## Minimum direct gaps in a set of crystals of space group P4/nmm

For 6 crystals of space group P4/nmm, the table gives the minimum direct gaps. These values come from calculations with r2SCAN, carried out in Quantum ESPRESSO. The crystal structures were relaxed beforehand with PBE+D3(BJ). The mean atomic mass is not a calculated result. It follows directly from the formula.

| crystal | minimum direct gap (eV) | mean atomic mass (u) |
|---|---|---|
| CuBr | 1.4 | 71.72 |
| AgI | 1.6 | 117.39 |
| SrHI | 3.9 | 71.84 |
| SrHBr | 4.2 | 56.18 |
| SrHCl | 4.5 | 41.36 |
| LiHO | 4.9 | 7.98 |

On the whole, crystals with a higher mean atomic mass have a smaller minimum direct gap, though there are exceptions. The tendency does not always hold. For AgI the mean atomic mass is 117.39 u, for CuBr it is 71.72 u. The minimum direct gap of AgI is 1.6 eV, which is larger than the 1.4 eV of CuBr. The minimum direct gap spans from 1.4 eV for CuBr up to 4.9 eV for LiHO.